Computed mean nearest-neighbour distance, density of states near the Fermi level and surface energy for films that contain cobalt

This table contains the mean nearest-neighbour distance, density of states near the Fermi level and surface energy of 10 films that contain cobalt. All values were obtained from calculations with LDA in SIESTA.

```
crystal,crystal structure,film,mean nearest-neighbour distance (Å),DOS within 0.2 eV of the Fermi level (states/eV per atom),surface energy (J/m²)
CoNiPd2(110),Pmmm,8.5 Å,2.463,1.39,2.244
CoSb2(001),P2_1/c,5.8 Å,2.432,0.69,1.070
CoNi2(0001),CdI2 type,12.0 Å,2.392,1.27,2.821
AlCo(110),CsCl type,5.9 Å,2.391,0.86,2.754
Fe4Co(001),I4/mmm,14.1 Å,2.374,1.14,3.649
CdCoIrSi(110),P4mm,4.0 Å,2.371,1.23,2.244
CoNi(11-20),WC type,4.9 Å,2.347,1.48,3.482
CoCu(11-20),WC type,6.1 Å,2.331,1.17,2.912
Co3Se4(001),C2/m,10.6 Å,2.277,0.96,1.448
CoNiSi2(010),Pmn2_1,10.4 Å,2.247,0.69,3.226
```

For the crystals considered here, the surface energy and the density of states near the Fermi level vary largely independently of each other.